# Status of the maximum gap near the Fermi level and distance to the site's neighbours calculations for point defects in crystals that contain selenium

This report covers 8 point defects in crystals that contain selenium. For each of them I calculated the maximum gap near the Fermi level and distance to the site's neighbours with PBEsol in Quantum ESPRESSO, and the table gives the values.

| crystal | crystal structure | defect | max. gap near the Fermi level (eV) | mean distance to neighbours (Å) |
|---|---|---|---|---|
| VTl3Se4 | I-43m | 25% P | 0.47 | 2.296 |
| ScInSe3 | P6_3/mmc | 16.7% Cl | 0.59 | 2.463 |
| ZnCd2Te2Se | Imm2 | Cu-doped, cell of 30 atoms | 0.51 | 2.505 |
| Al2CdSe4 | spinel | 12.5% As | 0.71 | 2.540 |
| Zn3HgSe2S2 | Pmm2 | Te-doped, cell of 32 atoms | 0.59 | 2.590 |
| Zn2HgTe2Se | I-4m2 | Al-doped, cell of 30 atoms | 0.32 | 2.643 |
| Pb5Te4Se | R-3m | 6.67% Al | 0.51 | 2.918 |
| Cd2SeS | P-4m2 | I-doped, +3% biaxial strain in the (001) plane, cell of 32 atoms | 0.59 | 3.006 |

Among these results, VTl3Se4 with 25% P has the smallest distance to the site's neighbours (2.296 Å) and I-doped Cd2SeS the largest distance to the site's neighbours (3.006 Å). The values of distance to the site's neighbours do not follow the maximum gap near the Fermi level in any obvious way.